## Table: density and mean nearest-neighbour distance of crystals that contain aluminium

We calculated density and mean nearest-neighbour distance for 14 crystals that contain aluminium. The method was PBEsol and the program was VASP. The results are collected in the table below. The mean atomic mass follows from the formula alone. No calculation of the crystal is needed for it.

\begin{tabular}{lrrrr}
\hline
crystal & structure & density (g/cm³) & mean nearest-neighbour distance (Å) & mean atomic mass (u) \\
\hline
AlIn2As3 & Imm2 & 5.1 & 2.52 & 80.2 \\
Al2Ni5Cu & I4/mmm & 7.7 & 2.48 & 51.4 \\
TiNbAl2Co4 & Pmm2 & 7.1 & 2.47 & 53.8 \\
AlGa3Sb2As2 & Cmm2 & 5.1 & 2.52 & 78.7 \\
AlIn4As3N2 & Cm & 5.7 & 2.29 & 73.9 \\
Al3As2P & P3m1 & 3.3 & 2.41 & 43.6 \\
GaAl3N4 & Pmm2 & 4.2 & 1.90 & 25.8 \\
Al2CoCu & P3m1 & 5.6 & 2.48 & 44.1 \\
AlGa3As4N8 & P3m1 & 4.9 & 1.95 & 40.5 \\
VAlFe2 & Heusler & 7.0 & 2.44 & 47.4 \\
AlIn3As2P2 & Fmm2 & 4.8 & 2.47 & 72.9 \\
Zn3Al2Ge3N8 & Cmm2 & 5.3 & 1.86 & 36.3 \\
AlGaIn3As3P2 & Cm & 4.9 & 2.47 & 72.8 \\
Al4BSb5 & Imm2 & 4.5 & 2.52 & 72.8 \\
\hline
\end{tabular}

The mean atomic mass and the mean nearest-neighbour distance tend to move together. A crystal with a higher mean atomic mass usually has a larger mean nearest-neighbour distance as well. Not every pair fits. Compare AlIn4As3N2 (mean atomic mass 73.9 u, mean nearest-neighbour distance 2.29 Å) with Al2CoCu (mean atomic mass 44.1 u, mean nearest-neighbour distance 2.48 Å). The mean atomic mass is higher for AlIn4As3N2, and yet the mean nearest-neighbour distance is smaller.